**Results for crystals that contain aluminium: formation energy, density and mean nearest-neighbour distance**

For 8 crystals that contain aluminium, the formation energy, density and mean nearest-neighbour distance were computed at the rev-vdW-DF2 level in VASP and are listed here. Unlike the other columns, the mean atomic mass followed directly from the formula.

```
crystal            formation energy (eV/atom)  density (g/cm³)  mean atomic mass (u)  mean nearest-neighbour distance (Å)
AlP2N3 (C2/m)                         -0.2567              3.0                 21.83                               1.7188
TiAl3O6 (R3)                          -3.1506              4.1                 22.48                               1.8852
AlFeCl2O2 (Pmm2)                      -1.8074              3.3                 30.95                               2.0410
AlFeAs2O6 (Pmm2)                      -1.5129              4.7                 32.87                               1.8776
AlAsPN (P3m1)                         -0.4165              3.4                 36.72                               2.1034
Ta3NbAl12 (Im-3m)                     -0.1780              6.3                 59.97                               2.8152
AlRu5 (P-6m2)                         -0.1102             10.8                 88.72                               2.6245
AlSbTe2Se (R3m)                       -0.3371              5.8                 96.58                               2.8342
```

AlSbTe2Se came out with the largest mean nearest-neighbour distance, 2.8342 Å, while AlP2N3 had the smallest mean nearest-neighbour distance, 1.7188 Å. Crystals with a higher mean atomic mass mostly had a larger mean nearest-neighbour distance as well, though not in every case. AlFeAs2O6 and TiAl3O6 went against the tendency. The mean atomic mass was higher for AlFeAs2O6 (32.87 u) than for TiAl3O6 (22.48 u), while the mean nearest-neighbour distance of AlFeAs2O6 (1.8776 Å) was smaller than that of TiAl3O6 (1.8852 Å).